Calculated band gap and ionisation energy of films with (110) faces

To get a feel for how such data can be read, we start from a table of 10 films with (110) faces. Their band gap and ionisation energy were calculated with rSCAN in GPAW 26.7.0. The structures used here were not relaxed with the same method but had been relaxed beforehand with PBE.

```
crystal,crystal structure,film,band gap (eV),ionisation energy (eV)
LiZnN(110),–,"10 Å, Li at the surface",0.8,3.9
Li2Zn3InN3(110),–,"10 Å, In at the surface",1.1,4.4
GaSb(110),–,"13 Å, Sb at the surface",0.6,4.8
Ga3Sb2As(110),–,"13 Å, As at the surface",0.6,4.9
AlSb(110),zinc blende,17.6 Å,0.9,5.1
GaAs(110),zinc blende,22.4 Å,0.9,5.2
SiC(110),zinc blende,"9.3 Å, H-capped",2.4,5.3
GaCuSe2(110),I-42d,10.1 Å,1.2,5.4
ZnTe(110),zinc blende,13.1 Å,2.0,5.5
BP(110),zinc blende,11.3 Å,0.5,5.8
```

If we sort the table by band gap, SiC(110) comes out on top with 2.4 eV, and BP(110) sits at the bottom with 0.5 eV. Knowing the ionisation energy of a crystal in this table does not tell us much about its band gap, since the two show no clear relation here. It can also help to split the table into groups. The 3 crystals that contain antimony have a mean band gap of 0.7 eV, while the rest have a mean of 1.3 eV.